### Data on crystals that contain magnesium: minimum direct gaps

The minimum direct gaps of the 11 crystals that contain magnesium in the following table are calculated values, obtained with HSE06@PBE as implemented in GPAW. The geometries were taken from an earlier relaxation with PBEsol. The column of mean atomic masses is taken from the formulas and does not come from the calculations.

\begin{tabular}{lrrr}
\hline
crystal & structure & minimum direct gap (eV) & mean atomic mass (u) \\
\hline
Mg2HgSeS2 & Imm2 & 2.282 & 65.4 \\
MgMoN2 & P6\_3/mmc & 2.320 & 37.1 \\
Mg5Cd3Te8 & P222 & 2.472 & 92.5 \\
MgCd2S3 & I-4m2 & 2.710 & 57.6 \\
Sr2MgB2S6 & C2/m & 2.736 & 37.6 \\
Mg8Se3S5 & P3m1 & 3.629 & 37.0 \\
Mg2ZnCdO4 & C2/m & 3.880 & 36.3 \\
Ba2MgWO6 & Fm-3m & 4.745 & 57.9 \\
Mg3ZnO4 & Cmmm & 5.357 & 25.3 \\
MgBe2N2 & P-3m1 & 6.505 & 14.1 \\
MgZnF4 & Cmmm & 7.555 & 27.6 \\
\hline
\end{tabular}

- The minimum direct gap ranges from 2.282 eV for Mg2HgSeS2 up to 7.555 eV for MgZnF4.
- The minimum direct gap and the mean atomic mass tend to move in opposite directions: where the minimum direct gap is larger, the mean atomic mass is mostly lower.
- The tendency does not hold for every pair. Ba2MgWO6 has the larger minimum direct gap (4.745 eV against 2.320 eV for MgMoN2), yet its mean atomic mass of 57.9 u is higher than that of MgMoN2, at 37.1 u.
- Averaged over the 3 entries that contain zinc, the minimum direct gap is 5.597 eV, compared with 3.425 eV for the rest.